Point defects in crystals that contain titanium and their calculated substitution energy, change in volume per atom and distance to the site's neighbours

This table holds calculated values of the substitution energy, change in volume per atom and distance to the site's neighbours for 10 point defects in crystals that contain titanium, obtained with MACE-MPA-0 in MACE 0.3.16.

| crystal | crystal structure | defect | substitution energy (eV) | change in volume (%) | mean distance to neighbours (Å) |
|---|---|---|---|---|---|
| TiSiC2 | P6_3mc | N-doped, cell of 32 atoms | -3.1 | -0.977 | 1.9153 |
| ZrHfTi2N4 | C2/m | V-doped, cell of 32 atoms | 1.4 | -0.468 | 2.1787 |
| TiO2 | I4_1/amd | Bi-doped, cell of 30 atoms | 6.9 | 4.886 | 2.2311 |
| HfTiCN | P4mm | B-doped, cell of 32 atoms | 3.1 | 1.309 | 2.2401 |
| HfTiN2 | P4/mmm | W-doped, cell of 32 atoms | 3.3 | 0.241 | 2.2419 |
| TiTa3Al2C2 | P3m1 | Ge-doped, cell of 32 atoms | 4.8 | 3.579 | 2.4091 |
| Zr4Ti4N5 | P-4m2 | Pb-doped, cell of 26 atoms | 2.1 | 2.117 | 2.6680 |
| TiSi2 | Fddd | Hf-doped, cell of 36 atoms | 0.5 | 1.546 | 2.7374 |
| Ti3TaSi4 | Pmmm | W-doped, cell of 32 atoms | 0.7 | -0.315 | 2.7576 |
| Ti3Sn | P6_3/mmc | Cd-doped, cell of 24 atoms | 1.4 | -0.159 | 2.9468 |

The change in volume per atom ranges from -0.977 % for N-doped TiSiC2 to 4.886 % for Bi-doped TiO2. The substitution energy and the change in volume per atom largely go together: a higher substitution energy usually comes with a larger change in volume per atom. The tendency does not hold for V-doped ZrHfTi2N4 and Hf-doped TiSi2. With 1.4 eV against 0.5 eV, V-doped ZrHfTi2N4 has the higher substitution energy, yet its change in volume per atom is smaller: -0.468 % against 1.546 %. Likewise, W-doped HfTiN2 has a higher substitution energy than Pb-doped Zr4Ti4N5 (3.3 eV versus 2.1 eV) and still has a change in volume per atom that is smaller, with 0.241 % against 2.117 %. Only neutral defects appear, and the reference for exchanged atoms is the pure elements.